We list below the effective electron mass, effective hole mass and minimum direct gap of 7 crystals of four elements. None of these numbers is measured: all come from r2SCAN+SOC calculations run in the unnamed plane-wave code. The atomic positions and cell shapes come from an earlier relaxation with HSE06.

| crystal | electron mass (mₑ) | hole mass (mₑ) | minimum direct gap (eV) |
|---|---|---|---|
| Mg2Zn2HgSe5 (I-4m2) | 0.15 | 0.385 | 1.29 |
| Mg2Cd3Te3Se2 (Cm) | 0.14 | 0.311 | 1.47 |
| Cd2SiSnP4 (I-4) | 0.14 | 0.307 | 1.58 |
| ZnCd4Te4Se (I-4m2) | 0.09 | 0.175 | 0.84 |
| ZnInAsSe (R3m) | 0.06 | 0.110 | 0.47 |
| Cd4HgTe4Se (Imm2) | 0.05 | 0.126 | 0.41 |
| GaCdSbSe (R3m) | 0.04 | 0.068 | 0.36 |

The effective hole mass ranges from 0.068 mₑ for GaCdSbSe up to 0.385 mₑ for Mg2Zn2HgSe5. In most of the table, the effective hole mass grows with the effective electron mass, so that a larger effective electron mass tends to come with a larger effective hole mass. ZnInAsSe and Cd4HgTe4Se go against this. Although ZnInAsSe has the larger effective electron mass of the two (0.06 mₑ and 0.05 mₑ), its effective hole mass of 0.110 mₑ is smaller than the 0.126 mₑ of Cd4HgTe4Se.

Calculations of this kind do not tell us whether all of these crystals can actually be made. Some of them exist only on paper.